**Calculated minimum direct gaps for crystals that contain silicon**

I ran HSE06@PBE calculations in GPAW for 12 crystals that contain silicon, and the table gives their minimum direct gaps. For the structures, I used the result of a relaxation with LDA done before these runs. The mean atomic mass is fixed by the formula of each crystal, so it is not an output of the calculations.

<table>
<tr><th>crystal</th><th>mean atomic mass (u)</th><th>minimum direct gap (eV)</th></tr>
<tr><td>SiGe (R-3m)</td><td>50</td><td>1.6</td></tr>
<tr><td>Zn4Si3GeP8 (P-4)</td><td>42</td><td>2.0</td></tr>
<tr><td>SiO2 (fluorite)</td><td>20</td><td>3.7</td></tr>
<tr><td>SiO2 (C222_1)</td><td>20</td><td>7.5</td></tr>
<tr><td>HfSiN2O (Cc)</td><td>50</td><td>5.0</td></tr>
<tr><td>SiGe (zinc blende)</td><td>50</td><td>2.8</td></tr>
<tr><td>Si5PbN8 (Pm)</td><td>33</td><td>3.1</td></tr>
<tr><td>Si3GeO8 (C2/m)</td><td>24</td><td>6.2</td></tr>
<tr><td>HfSiO4 (I-4m2)</td><td>45</td><td>5.9</td></tr>
<tr><td>SiO2 (P4_12_12)</td><td>20</td><td>7.6</td></tr>
<tr><td>SiO2 (P4_32_12)</td><td>20</td><td>7.6</td></tr>
<tr><td>Zr5SiN8 (I-4)</td><td>43</td><td>2.6</td></tr>
</table>

Crystals with a higher mean atomic mass mostly have a smaller minimum direct gap. An exception to this is HfSiN2O. Its mean atomic mass (50 u) is higher than that of Zn4Si3GeP8 (42 u), yet its minimum direct gap (5.0 eV) is larger than the 2.0 eV of Zn4Si3GeP8. The mean minimum direct gap is 6.2 eV for the 7 crystals that contain oxygen and 2.4 eV for all other crystals in the table.